Listed below are 15 crystals of four elements with their volume per atom and density, as obtained from PBEsol calculations in ABINIT. The mean atomic mass listed in the table follows from the formula of each crystal rather than from the computed results.

| crystal | structure | mean atomic mass (u) | volume per atom (Å³) | density (g/cm³) |
|---|---|---|---|---|
| Ba2Mg4BiAs3 | Cm | 80.56 | 28.185 | 4.746 |
| AlGa3Sb2As2 | Pm | 78.69 | 25.547 | 5.115 |
| LuGaAsP | Pmm2 | 87.65 | 25.504 | 5.707 |
| GaIn2As2P | I-4m2 | 80.03 | 25.377 | 5.237 |
| Zn2HgTeS2 | P3m1 | 87.18 | 24.140 | 5.997 |
| ZnBeSn2As4 | I-4 | 76.44 | 23.410 | 5.422 |
| AlGaAsP | Pmm2 | 50.65 | 21.529 | 3.907 |
| Ba2LaNbO6 | Fm-3m | 60.25 | 16.244 | 6.158 |
| HfNbAlC | P-3m1 | 77.60 | 15.311 | 8.416 |
| TaNbMoP3 | P-6 | 77.12 | 15.071 | 8.497 |
| Sr2TaInO6 | Fm-3m | 56.70 | 13.531 | 6.958 |
| Ba2TiSnO6 | Pmm2 | 53.72 | 13.439 | 6.638 |
| ZrTiPb2O6 | I4mm | 64.95 | 13.303 | 8.107 |
| TiSnPb2O6 | Imm2 | 67.70 | 13.028 | 8.629 |
| ZrHfTi2O8 | Imm2 | 41.12 | 11.442 | 5.968 |

- Among the listed crystals, the volume per atom of Ba2Mg4BiAs3 is largest and that of ZrHfTi2O8 is smallest, with 28.185 Å³ and 11.442 Å³ respectively.
- A tendency is seen for the volume per atom to be larger where the mean atomic mass is higher.
- One deviation is found for TiSnPb2O6 and AlGaAsP. The mean atomic mass is 67.70 u for TiSnPb2O6 and 50.65 u for AlGaAsP, while the volume per atom is 13.028 Å³ and 21.529 Å³, so the volume per atom of TiSnPb2O6 is smaller despite its higher mean atomic mass.
- Likewise, a higher mean atomic mass is obtained for Zn2HgTeS2 than for AlGa3Sb2As2 (87.18 u against 78.69 u), while the volume per atom of Zn2HgTeS2, at 24.140 Å³, is smaller than the 25.547 Å³ computed for AlGa3Sb2As2.
- ZnBeSn2As4 and TaNbMoP3 have nearly the same mean atomic mass (76.44 u and 77.12 u), but clearly different values of the volume per atom (23.410 Å³ and 15.071 Å³).
- When the table is divided into the 6 crystals that contain arsenic and the rest, mean values of the volume per atom of 24.925 Å³ and 15.057 Å³ are found.